**Table of band gap and effective electron mass for crystals of four elements**

For 11 crystals of four elements I calculated the band gap and effective electron mass with PBEsol, running the calculations in SIESTA 5.4.2. The results are in the table that follows. The geometries were fixed in advance by a relaxation with r2SCAN, and these calculations used them as they were.

| crystal | band gap (eV) | electron mass (mₑ) |
|---|---|---|
| K2NbSbO6 (Pmm2) | 0.412 | 0.2 |
| Al6Sb3As2P (Pm) | 0.630 | 0.2 |
| MgZnCd2Te4 (Pm) | 1.032 | 0.1 |
| Sc3Al2InN6 (Cm) | 1.103 | 0.4 |
| In2SiGeO7 (Cm) | 2.372 | 0.3 |
| Ba2TaBiO6 (R-3) | 2.522 | 0.5 |
| Ba3Nb2ZnO9 (P-3m1) | 2.820 | 0.8 |
| ScTa2AlO8 (P2) | 3.412 | 1.9 |
| KLaZr2O6 (I-42m) | 3.550 | 2.5 |
| CsScTl2F6 (I4/m) | 3.975 | 0.5 |
| ZrSiGeO6 (P2) | 4.585 | 0.8 |

I find the largest band gap for ZrSiGeO6, 4.585 eV, and the smallest for K2NbSbO6, 0.412 eV. On the whole, the band gap is larger where the effective electron mass is larger, though not in every case. Compare Ba3Nb2ZnO9 with CsScTl2F6. Although Ba3Nb2ZnO9 has the larger effective electron mass, 0.8 mₑ against 0.5 mₑ, its band gap of 2.820 eV is smaller than that of CsScTl2F6, 3.975 eV.